## Computed volumes per atom for crystals that contain scandium

We calculate volumes per atom for 10 crystals that contain scandium with PBE, running VASP, and list the results below. The column of mean atomic mass comes from the chemical formula alone.

```
crystal            mean atomic mass (u)  volume per atom (Å³)
ScC2 (P6_3/mmc)                   22.99                  9.10
ScAl3N3 (P-6m2)                   23.99                 14.66
ScSb2N3 (P6/mmm)                  55.08                 15.26
ScAl3F (Pm-3m)                    28.98                 17.12
ScInF6 (Fm-3m)                    34.22                 17.61
Sc2Si3Se (P6/mmm)                 42.19                 18.84
Sc3Ga2As (P4/mmm)                 58.21                 19.20
Sc4Hf (Pm-3m)                     71.66                 25.14
ScCl5 (P6/mmm)                    37.03                 25.36
LuSc (CsCl type)                 109.96                 27.03
```

We see a general tendency for a higher mean atomic mass to go with a larger volume per atom. Compare ScSb2N3 with ScInF6: the mean atomic mass of ScSb2N3 is higher (55.08 u against 34.22 u), and still its volume per atom is smaller, at 15.26 Å³ against 17.61 Å³. For the volume per atom, LuSc leads the table with 27.03 Å³, and ScC2 comes last with 9.10 Å³. Calculated with PBE, volumes are usually slightly too large and densities slightly too low.